Calculations with PBE+U in VASP 6.6.1 were carried out for 7 crystals of space group Pmmm that contain nickel. The table gives the resulting lattice parameter a, lattice parameter b and net spin moment per atom.

| crystal | a (Å) | b (Å) | net moment per atom (μB) |
|---|---|---|---|
| Eu2Ni5Cu5 | 3.990 | 5.08 | 1.141 |
| Eu2Zn5Ni5 | 3.964 | 5.37 | 1.180 |
| GdYNi10 | 3.955 | 4.88 | 0.321 |
| Ba2LuNi3O7 | 3.841 | 3.96 | 0.385 |
| Ca2LuNi3O7 | 3.658 | 3.90 | 0.385 |
| SrCaNi2O4 | 3.307 | 4.07 | 0.000 |
| Sr3MgNi4O8 | 3.273 | 4.06 | 0.000 |

No crystal in the table exceeds the lattice parameter a of Eu2Ni5Cu5, which is 3.990 Å, and none falls below that of Sr3MgNi4O8, which is 3.273 Å. Crystals with a larger net spin moment per atom tend to have a larger lattice parameter a as well, although the relation is not strict. The tendency does not hold for Ca2LuNi3O7 and GdYNi10: with 0.385 μB the net spin moment per atom of Ca2LuNi3O7 is larger than the 0.321 μB of GdYNi10, while the lattice parameter a of Ca2LuNi3O7, 3.658 Å, is smaller than that of GdYNi10, 3.955 Å. For the 4 crystals that contain oxygen, the lattice parameter a averages 3.520 Å. The corresponding figure for the other crystals is 3.970 Å. These results do not demonstrate that all of the crystals can be made, and some exist only as hypothetical structures.